# Minimum direct gap and formation energy for a set of crystals that contain lutetium

The 14 crystals that contain lutetium in the table are listed with their minimum direct gap and formation energy. These were obtained from calculations with PBEsol in GPAW.

| crystal | minimum direct gap (eV) | formation energy (eV/atom) |
|---|---|---|
| CaLuScTe2Se2 (P2/m) | 0.454 | -1.58 |
| KLuHf2Se6 (Amm2) | 0.828 | -1.19 |
| K2LuAuI6 (Fm-3m) | 1.278 | -1.20 |
| LuIn2BiO6 (P-3m1) | 1.911 | -1.97 |
| LaLu3Y2O9 (Cm) | 3.812 | -3.54 |
| Lu3Y3Ta2O14 (C2) | 3.557 | -3.45 |
| LaLuAl2O6 (P-3m1) | 3.603 | -3.16 |
| Lu4Cu4Se7S (Imm2) | 1.256 | -0.97 |
| Lu2YAlO6 (I4/m) | 2.956 | -3.16 |
| LuY3Si6N8O6 (Cm) | 3.330 | -2.14 |
| LuTeF (R-3m) | 0.734 | -2.41 |
| Lu2MgS4 (I-42d) | 2.265 | -1.83 |
| LaLuAl2O6 (Fm-3m) | 3.199 | -3.24 |
| LuTaO4 (I-4m2) | 2.877 | -3.21 |

Crystals with a higher formation energy mostly have a smaller minimum direct gap. Compare K2LuAuI6 with LuTeF: the formation energy is -1.20 eV/atom and -2.41 eV/atom, so K2LuAuI6 has the higher formation energy. The minimum direct gap of K2LuAuI6 (1.278 eV) is nevertheless larger than that of LuTeF (0.734 eV).